Table of maximum zone-centre phonon frequency without LO shift and elastic constant C12 for crystals of space group Fm-3m

This table holds calculated values for 15 crystals of space group Fm-3m. It gives their maximum zone-centre phonon frequency without LO shift and elastic constant C12. PET-OMAD-S in UPET was used.

| crystal | max. phonon at Γ, no LO shift (cm⁻¹) | C12 (GPa) |
|---|---|---|
| Sr2RuH6 | 1770.62 | 24.2 |
| Sr2FeH6 | 1657.84 | 24.4 |
| Sr6HfO8 | 566.56 | 50.5 |
| Sr6TiO8 | 574.01 | 51.6 |
| LiW2O6 | 994.37 | 62.4 |
| K2TaPO6 | 873.28 | 111.7 |
| K2TaSbO6 | 854.72 | 70.5 |
| Ba2ZnTeO6 | 662.75 | 98.2 |
| Sr6BiAsN2 | 415.51 | 9.2 |
| Ba2RuH6 | 1722.40 | 25.5 |
| K2TaAsO6 | 839.18 | 81.0 |
| Rb2NbVO6 | 789.14 | 98.7 |
| Sr6ZrO8 | 549.41 | 52.3 |
| Cs2NaInF6 | 468.52 | 24.6 |
| Sr6BiPN2 | 428.92 | 9.2 |

The maximum zone-centre phonon frequency without LO shift ranges from 415.51 cm⁻¹ for Sr6BiAsN2 to 1770.62 cm⁻¹ for Sr2RuH6. No clear tendency connects the maximum zone-centre phonon frequency without LO shift with the elastic constant C12 in these crystals. The 3 crystals that contain hydrogen have a mean maximum zone-centre phonon frequency without LO shift of 1716.95 cm⁻¹. The others have a mean of 668.03 cm⁻¹.